For 10 crystals of three elements, the band gaps were calculated with PBEsol, using Quantum ESPRESSO 7.5. The table collects the results. The structures used here come from an earlier relaxation with rev-vdW-DF2. No calculation enters the mean atomic mass, which is fixed by the formula of each crystal.

| crystal | structure | mean atomic mass (u) | band gap (eV) |
|---|---|---|---|
| B7SbN8 | Amm2 | 19.34 | 0.000 |
| In3Au5O4 | Cm | 116.11 | 0.000 |
| MgSiF6 | P4/mmm | 20.80 | 1.224 |
| Sn7PbO8 | Cm | 72.89 | 1.079 |
| InB7N8 | Amm2 | 18.91 | 0.326 |
| WPF | P-6m2 | 77.94 | 0.000 |
| Mo4Te7Se | P3m1 | 113.00 | 0.422 |
| WPCl | P-6m2 | 83.42 | 0.000 |
| W4Te7Se | P3m1 | 142.29 | 0.588 |
| In3Cu5O4 | Cm | 60.52 | 0.000 |

The mean atomic mass does not follow the band gap in any clear way within this set.